# Comparison of crystals of space group P-6 that contain phosphorus by calculated mean nearest-neighbour distance and density

For 13 crystals of space group P-6 that contain phosphorus, the mean nearest-neighbour distance and density were calculated with PBEsol using VASP, and the results are given in the table. Unlike the other quantities, the mean atomic mass was not calculated but derived from the formula.

| crystal | mean atomic mass (u) | mean nearest-neighbour distance (Å) | density (g/cm³) |
|---|---|---|---|
| Ni6AsP2 | 54.34 | 2.2711 | 8.052 |
| Ca3Ag3SbP2 | 69.73 | 2.7729 | 5.585 |
| Ta2Co12P7 | 61.23 | 2.1910 | 9.311 |
| Ca3Ag3SbAsP | 74.61 | 2.7899 | 5.838 |
| Ti2Ru2AsP | 67.30 | 2.4455 | 7.922 |
| Ca3Ag3Sb2P | 79.82 | 2.8178 | 5.972 |
| Hf2Co12P7 | 61.00 | 2.2099 | 9.109 |
| Ge3Sn3P7N | 57.49 | 2.2503 | 3.824 |
| GaNi6SnP | 63.51 | 2.3028 | 8.717 |
| Hf2Ru2AsP | 110.84 | 2.5202 | 12.083 |
| Zr2Ru2AsP | 81.75 | 2.5421 | 8.740 |
| Zr3Si3P8 | 43.27 | 2.3572 | 3.838 |
| Ca6Ag6As5P | 71.85 | 2.7744 | 5.850 |

A broad positive relation between mean nearest-neighbour distance and mean atomic mass is seen: the crystals with a larger mean nearest-neighbour distance mostly show a higher mean atomic mass. One deviation is seen for Zr3Si3P8 compared with Ta2Co12P7: the mean nearest-neighbour distance is larger for Zr3Si3P8 (2.3572 Å) than for Ta2Co12P7 (2.1910 Å), whereas the mean atomic mass of Zr3Si3P8 (43.27 u) is lower than that of Ta2Co12P7 (61.23 u).

In the comparison of Ca3Ag3SbAsP with Hf2Ru2AsP, a similar deviation is observed. The larger mean nearest-neighbour distance is found for Ca3Ag3SbAsP, with 2.7899 Å against 2.5202 Å, while the mean atomic mass of Ca3Ag3SbAsP, 74.61 u, is lower than the 110.84 u calculated for Hf2Ru2AsP. In the sequence Ti2Ru2AsP 2.4455 Å, Zr2Ru2AsP 2.5421 Å, Hf2Ru2AsP 2.5202 Å, only one element changes, moving down its group, yet the mean nearest-neighbour distance neither increases nor decreases throughout.